Computed values of density and volume per atom, crystals that contain hafnium

Listed below are the density and volume per atom of 11 crystals that contain hafnium, as calculated with PET-MAD-S 1.6 in UPET 0.3.1. The column with the mean atomic mass needs no calculation, since the formula alone determines it.

```json
[
  {"crystal": "HfRe2", "structure": "P6_3/mmc", "density (g/cm³)": 17.98, "mean atomic mass (u)": 183.64, "volume per atom (Å³)": 17.0},
  {"crystal": "Hf2N", "structure": "rutile", "density (g/cm³)": 13.45, "mean atomic mass (u)": 123.66, "volume per atom (Å³)": 15.3},
  {"crystal": "Hf3Ta2NbC6", "structure": "C2/m", "density (g/cm³)": 12.54, "mean atomic mass (u)": 88.53, "volume per atom (Å³)": 11.7},
  {"crystal": "HfNi", "structure": "Cmcm", "density (g/cm³)": 12.33, "mean atomic mass (u)": 118.59, "volume per atom (Å³)": 16.0},
  {"crystal": "ZrHfTa2Si2", "structure": "Fmm2", "density (g/cm³)": 11.00, "mean atomic mass (u)": 114.63, "volume per atom (Å³)": 17.3},
  {"crystal": "Hf6AlSiC4", "structure": "P-6m2", "density (g/cm³)": 10.97, "mean atomic mass (u)": 97.84, "volume per atom (Å³)": 14.8},
  {"crystal": "Hf2TiNbN4", "structure": "P2/m", "density (g/cm³)": 10.51, "mean atomic mass (u)": 69.22, "volume per atom (Å³)": 10.9},
  {"crystal": "HfPbO3", "structure": "cubic perovskite", "density (g/cm³)": 10.23, "mean atomic mass (u)": 86.74, "volume per atom (Å³)": 14.1},
  {"crystal": "Zr3HfN4", "structure": "P4/mmm", "density (g/cm³)": 8.77, "mean atomic mass (u)": 63.52, "volume per atom (Å³)": 12.0},
  {"crystal": "Li2HfO3", "structure": "C2/c", "density (g/cm³)": 6.70, "mean atomic mass (u)": 40.06, "volume per atom (Å³)": 9.9},
  {"crystal": "HfWSe5", "structure": "I4mm", "density (g/cm³)": 4.54, "mean atomic mass (u)": 108.17, "volume per atom (Å³)": 39.6}
]
```

On the whole, a higher mean atomic mass tends to come with a larger volume per atom. Hf2N and HfWSe5 go against this tendency. With a mean atomic mass of 123.66 u, Hf2N is above HfWSe5 (108.17 u), while the volume per atom of Hf2N, 15.3 Å³, is smaller than that of HfWSe5, 39.6 Å³. HfWSe5 has the largest volume per atom of all entries (39.6 Å³), while Li2HfO3 has the smallest (9.9 Å³).